Listed are 8 crystals that contain silicon with their formation energy and density of states near the Fermi level, as calculated in Quantum ESPRESSO with PBE. Unlike the other columns, the mean atomic mass followed directly from the formula.

| crystal | structure | mean atomic mass (u) | formation energy (eV/atom) | DOS within 0.2 eV of the Fermi level (states/eV per atom) |
|---|---|---|---|---|
| Si5Ge2C3 | Imm2 | 32.17 | 0.13 | 0.151 |
| VMoSi4 | Cmmm | 43.21 | -0.45 | 0.358 |
| NiSi | NiAs type | 43.39 | -0.39 | 0.445 |
| CoNi3Si4 | Pm | 43.42 | -0.50 | 0.292 |
| YTiSi | P4/nmm | 54.95 | -0.68 | 0.943 |
| Ir2Si3 | P-3m1 | 93.74 | -0.44 | 0.236 |
| SiGe3Sn6 | R3m | 95.82 | 0.10 | 0.150 |
| Pt4SiGe3 | I4mm | 128.29 | -0.43 | 0.169 |

In density of states near the Fermi level, the table spanned 0.150 states/eV per atom (SiGe3Sn6) to 0.943 states/eV per atom (YTiSi). Where the formation energy was higher, the density of states near the Fermi level was mostly lower.

The comparison of NiSi with CoNi3Si4 ran the other way. With -0.39 eV/atom against -0.50 eV/atom, NiSi had the higher formation energy, yet its density of states near the Fermi level of 0.445 states/eV per atom was higher than the 0.292 states/eV per atom of CoNi3Si4. The 3 crystals that contain germanium had a mean density of states near the Fermi level of 0.157 states/eV per atom, the others one of 0.455 states/eV per atom.